## Calculated formation energy and band gap for crystals of space group Amm2 that contain oxygen

The table lists the formation energy and band gap of 15 crystals of space group Amm2 that contain oxygen, calculated with PBEsol in VASP 6.6.1. No calculation is needed for the mean atomic mass, which the formula fixes.

| crystal | mean atomic mass (u) | formation energy (eV/atom) | band gap (eV) |
|---|---|---|---|
| Na4CrSO8 | 22 | −1.94 | 2.7 |
| Ti5NbO10 | 31 | −2.94 | 0.0 |
| TaVP2O10 | 32 | −2.15 | 1.9 |
| ZnGeO3 | 37 | −1.60 | 1.3 |
| MgZn2CdO4 | 41 | −1.63 | 0.7 |
| WSiO5 | 42 | −2.14 | 0.0 |
| RbZr2FeO6 | 42 | −2.45 | 0.6 |
| TiWO5 | 45 | −2.51 | 0.0 |
| KLaZr2O6 | 46 | −3.31 | 3.2 |
| KYSn2O6 | 46 | −2.17 | 1.4 |
| Zr3HfO8 | 48 | −3.57 | 4.1 |
| Ba3LaTaAl3O12 | 50 | −3.04 | 0.0 |
| KHf2BiO6 | 70 | −2.79 | 3.5 |
| Sr5CaGeSnO2 | 70 | −1.55 | 0.0 |
| SnPbSb2Cl2O4 | 70 | −1.36 | 1.6 |

SnPbSb2Cl2O4 has the highest formation energy in the table (−1.36 eV/atom). The lowest belongs to Zr3HfO8 (−3.57 eV/atom). In this table, the band gap and the formation energy show no clear relation. Crystals that contain zirconium, 3 in number, average −3.11 eV/atom in formation energy. The remaining ones average −2.15 eV/atom. The band gaps from PBEsol are usually smaller than those found by measurement.